Listed below are 14 crystals of space group P4/mmm together with their bulk modulus and shear modulus. These values were obtained from calculations with PBEsol performed in VASP 6.6.1.

```
crystal    bulk modulus (GPa)  shear modulus (GPa)
KNaCl2                     21                11.66
BaHfZn2                    58                29.99
ScAlIn2                    73                39.03
Sc2CuRu                   128                56.45
TiPd                      176                66.40
TaAl2Rh                   183                76.40
RbHf2InO6                 146                77.20
Co2NiAg                   190                81.24
RbHf2GaO6                 155                82.25
RbHf2AlO6                 159                86.21
Sr2HfNbO6                 182                93.41
TiInN2                    215               108.02
NbCo2Pt                   267               147.61
NbCrC2                    276               179.96
```

The shear modulus ranged from 11.66 GPa for KNaCl2 to 179.96 GPa for NbCrC2. In most cases, a higher shear modulus was accompanied by a higher bulk modulus. A comparison of RbHf2GaO6 and TaAl2Rh gave a contrary result: RbHf2GaO6 had a higher shear modulus (82.25 GPa, against 76.40 GPa for TaAl2Rh), but its bulk modulus was lower (155 GPa, against 183 GPa). The shear modulus decreased steadily down the group in the series RbHf2AlO6 86.21 GPa, RbHf2GaO6 82.25 GPa, RbHf2InO6 77.20 GPa. Averaged over the 3 crystals that contain niobium, the shear modulus was 140.33 GPa, compared with 64.99 GPa for the remaining crystals.